Point defects in crystals that contain copper and their calculated distance to the site's neighbours, change in volume per atom and substitution energy

The distance to the site's neighbours, change in volume per atom and substitution energy of 8 point defects in crystals that contain copper, calculated at the PET-OMat-S level with UPET, are listed in the table.

| crystal | crystal structure | defect | mean distance to neighbours (Å) | change in volume (%) | substitution energy (eV) |
|---|---|---|---|---|---|
| Cu2ZnSnS4 | I-42m | Ti-doped, cell of 40 atoms | 2.319 | −1.153 | −2.260 |
| Cu2ZnSnSe4 | I-42m | Ga-doped, cell of 32 atoms | 2.473 | −1.718 | −0.561 |
| CuSe2 | Pa-3 | Ni-doped, cell of 24 atoms | 2.468 | −1.079 | −0.519 |
| CuPd | CsCl type | Pt-doped, cell of 32 atoms | 2.673 | 1.073 | 0.459 |
| CrCuS2 | R3m | Te-doped, cell of 28 atoms | 2.555 | 2.961 | 1.414 |
| BaCu2O2 | I4_1/amd | K-doped, cell of 30 atoms | 2.912 | −0.390 | 2.069 |
| Al3CuPt | P-3m1 | Pb-doped, cell of 30 atoms | 2.934 | 2.844 | 2.482 |
| ScCu2N2Cl | P-6m2 | Sr-doped, cell of 24 atoms | 2.472 | 4.222 | 3.343 |

- As a general tendency, crystals whose change in volume per atom is larger also have a higher substitution energy.
- An exception is provided by Ti-doped Cu2ZnSnS4 and Ga-doped Cu2ZnSnSe4: Ti-doped Cu2ZnSnS4 has the larger change in volume per atom (−1.153 % against −1.718 %), yet its substitution energy is lower (−2.260 eV against −0.561 eV).
- Among the crystals listed, Sr-doped ScCu2N2Cl exhibits the highest substitution energy, at 3.343 eV, while Ti-doped Cu2ZnSnS4 exhibits the lowest, at −2.260 eV.